## Crystals of space group P4mm that contain phosphorus: density, mean nearest-neighbour distance and formation energy

Calculations with r2SCAN in VASP 6.6.1 gave density, mean nearest-neighbour distance and formation energy for 7 crystals of space group P4mm that contain phosphorus. The results are listed below.

```
crystal    density (g/cm³)  mean nearest-neighbour distance (Å)  formation energy (eV/atom)
WMoP2O10             5.189                                 1.63                       −2.28
Ru4AsP               9.954                                 2.30                       −0.12
Ru4BiP              11.168                                 2.39                        0.21
BaSn2AsP             4.649                                 2.80                       −0.29
BaHg2AsP             7.030                                 2.80                       −0.36
Ca2LaGeP             3.230                                 2.80                       −0.62
Na2Mg2SbP            2.828                                 2.81                       −0.68
```

Ru4BiP has the highest density in the table, 11.168 g/cm³. The lowest density belongs to Na2Mg2SbP, with 2.828 g/cm³. Sorted by density, the crystals show a mostly rising formation energy. A crystal with a higher density usually has a higher formation energy. Compare WMoP2O10 and Ca2LaGeP. For WMoP2O10, the density is 5.189 g/cm³, for Ca2LaGeP it is 3.230 g/cm³. So the density of WMoP2O10 is higher. But the formation energy of WMoP2O10, −2.28 eV/atom, is lower than that of Ca2LaGeP, −0.62 eV/atom.